Formation energy and volume per atom across crystals that contain gallium

This table holds calculated values of formation energy and volume per atom for 19 crystals that contain gallium. The calculations used PBEsol and were run in CP2K. Mean atomic masses are taken from the formulas and do not depend on the calculations.

```
crystal             formation energy (eV/atom)  volume per atom (Å³)  mean atomic mass (u)
Ga4CdNiBi4 (C222)                         0.13                  24.9                   129
AlGaCu2Te2Se2 (C2)                       -0.40                  24.6                    80
Ga7Sb3As3P (P1)                          -0.21                  25.1                    79
Ga7Sb3AsP3 (R3)                          -0.23                  24.2                    73
GaAs (rock salt)                         -0.05                  19.1                    72
GaAs (zinc blende)                       -0.31                  23.2                    72
GaGe (NiAs type)                          0.12                  19.8                    71
Al2GaInAs3N (Amm2)                       -0.19                  20.8                    60
Cs4GaPCl12 (R-3m)                        -1.48                  29.7                    59
LaYGa2O6 (P4/mmm)                        -2.59                  11.4                    46
AlGa4P5 (Imm2)                           -0.45                  20.4                    46
Al3GaAs2P2 (Fmm2)                        -0.46                  22.0                    45
GaN (NiAs type)                          -0.01                   9.8                    42
GaN (WC type)                             0.33                  10.1                    42
YGaO3 (R-3c)                             -2.73                  11.1                    41
Al3Ga2InN6 (Cm)                          -0.92                  11.7                    35
AlGa3O6 (R3)                             -2.17                   9.6                    33
YV2GaO8 (I-4)                            -2.48                  10.7                    32
GaAlN2 (P4/mmm)                          -0.76                   9.0                    31
```

As the mean atomic mass grows, the volume per atom tends to grow with it, though not in every case. An exception appears between Ga7Sb3AsP3 (mean atomic mass 73 u, volume per atom 24.2 Å³) and Cs4GaPCl12 (mean atomic mass 59 u, volume per atom 29.7 Å³). The mean atomic mass is higher for Ga7Sb3AsP3, but its volume per atom is smaller. GaAs (rock salt) and Al3GaAs2P2 do not follow the tendency either. GaAs (rock salt) reaches the higher mean atomic mass of the two (72 u against 45 u), yet its volume per atom (19.1 Å³) is smaller than that of Al3GaAs2P2 (22.0 Å³).